**Crystals of four elements: volume per atom and band gap**

The table lists the volume per atom and band gap of 15 crystals of four elements, calculated with PBE0+SOC in the unnamed plane-wave code. Unlike the other columns, the mean atomic mass comes directly from the formula.

```
crystal             mean atomic mass (u)  volume per atom (Å³)  band gap (eV)
AlGaIn2Sb4 (R3m)                  101.67                 31.93            0.8
NaLuRhSb (F-43m)                  105.66                 18.88            0.8
AlGaIn2As4 (R3m)                   78.25                 25.56            1.3
LiLuRhSb (F-43m)                  101.64                 17.34            1.5
Zn3Hg2SeS4 (I-4m2)                 80.45                 22.65            1.9
AlGaIn2N4 (R3m)                    47.80                 13.10            2.3
AlGaIn2P4 (R3m)                    56.28                 22.93            2.4
Zn3Cd2SeS4 (I-4m2)                 62.82                 22.56            2.9
Mg2Zn3SeS4 (I-4m2)                 45.20                 21.61            4.1
TiZn2PbO6 (R3)                     48.18                 11.14            4.2
Zn3Be2SeS4 (I-4m2)                 42.14                 18.13            4.5
TiZn2GeO6 (R3)                     34.73                  9.81            5.2
TiZn2SnO6 (R3)                     39.33                 10.68            5.3
HfTiZn2O6 (R3)                     45.31                 10.85            5.6
ZrTiZn2O6 (R3)                     36.58                 10.90            5.7
```

The extremes of volume per atom are AlGaIn2Sb4 with 31.93 Å³ and TiZn2GeO6 with 9.81 Å³. Crystals with a larger volume per atom mostly have a smaller band gap. The tendency does not hold for AlGaIn2P4 and NaLuRhSb. Although AlGaIn2P4 has the larger volume per atom of the two (22.93 Å³, 18.88 Å³), its band gap of 2.4 eV is larger than the 0.8 eV of NaLuRhSb. Along TiZn2GeO6 9.81 Å³, TiZn2SnO6 10.68 Å³, TiZn2PbO6 11.14 Å³, where one element moves down its group, the volume per atom rises throughout. Crystals that contain oxygen (5 of them) have an average volume per atom of 10.68 Å³, and the others one of 21.47 Å³.